Below are 9 films that contain nitrogen with their minimum direct gap, electron affinity and ionisation energy. The values come from r2SCAN calculations in the unnamed plane-wave code. The geometries used here come from relaxations with PBEsol.

| crystal | crystal structure | film | minimum direct gap (eV) | electron affinity (eV) | ionisation energy (eV) |
|---|---|---|---|---|---|
| YScInN3(11-20) | P3m1 | 10.0 Å | 1.28 | 2.5 | 3.77 |
| GaIn3N4(11-20) | R3m | 8.6 Å | 0.71 | 4.7 | 5.35 |
| Sn3N4(0001) | P6_3/m | 6.9 Å | 0.38 | 5.0 | 5.39 |
| AlB2PN2(100) | Imm2 | 5.1 Å | 1.15 | 4.4 | 5.39 |
| In5As3N2(11-20) | R3m | 4.0 Å | 1.71 | 3.8 | 5.46 |
| AlGa3In2N6(10-10) | P31m | 9.9 Å | 1.59 | 4.0 | 5.57 |
| Ga2AsN(11-20) | R3m | 3.6 Å | 2.54 | 3.3 | 5.70 |
| Ga3AlN4(010) | Cm | 4.7 Å | 1.87 | 3.9 | 5.75 |
| GaN(10-10) | – | 14 Å, Ga at the surface | 2.03 | 3.9 | 5.89 |

GaN(10-10) has the highest ionisation energy in the table (5.89 eV) and YScInN3(11-20) the lowest (3.77 eV). Where the ionisation energy is higher, the minimum direct gap is mostly larger too.

Sn3N4(0001) and YScInN3(11-20) go against this: Sn3N4(0001) has the higher ionisation energy (5.39 eV against 3.77 eV), yet its minimum direct gap is smaller (0.38 eV against 1.28 eV). Compare Sn3N4(0001) and In5As3N2(11-20): the ionisation energy is 5.39 eV and 5.46 eV, practically the same, but the minimum direct gap is 0.38 eV and 1.71 eV.